### Summary of minimum direct gaps for crystals that contain phosphorus

The following table contains calculated values of the minimum direct gaps for 16 crystals that contain phosphorus. The calculations were performed in Quantum ESPRESSO with PBEsol. The values of mean atomic mass were taken from the formulas and are not outputs of the calculations.

| crystal | structure | mean atomic mass (u) | minimum direct gap (eV) |
|---|---|---|---|
| CdP2 | I4_122 | 58.1 | 1.5 |
| Al4GaP4N | Imm2 | 31.6 | 0.6 |
| AlGa2P3 | I-4m2 | 43.2 | 1.7 |
| GaIn2P3 | Imm2 | 65.4 | 0.8 |
| Na2PS3 | C2/m | 28.9 | 3.0 |
| Al6AsP5 | C222 | 32.6 | 1.4 |
| AlIn4As2P3 | R3m | 72.9 | 0.3 |
| Mg2PN3 | Cmc2_1 | 20.3 | 4.3 |
| BPS4 | I-4 | 28.3 | 2.3 |
| Ca6AsPN2 | P4/mmm | 37.4 | 0.7 |
| Mg3PN | Pm-3m | 23.6 | 1.7 |
| GaIn4As2P3 | Imm2 | 77.2 | 0.2 |
| GaP | R-3m | 50.3 | 1.1 |
| Sr3P2 | P-3m1 | 65.0 | 1.1 |
| Na6AsPSe8 | P-4 | 54.7 | 0.6 |
| AgP2 | P2_1/c | 56.6 | 0.6 |

The largest minimum direct gap in the table belongs to Mg2PN3 (4.3 eV). The smallest belongs to GaIn4As2P3 (0.2 eV). The data indicate that mean atomic mass and minimum direct gap tend to move in opposite directions. A higher mean atomic mass is mostly accompanied by a smaller minimum direct gap. This does not hold for CdP2 and Al4GaP4N. The mean atomic mass is 58.1 u for CdP2 and 31.6 u for Al4GaP4N, whereas the minimum direct gap is 1.5 eV for CdP2 and 0.6 eV for Al4GaP4N, so that the minimum direct gap of CdP2 is larger.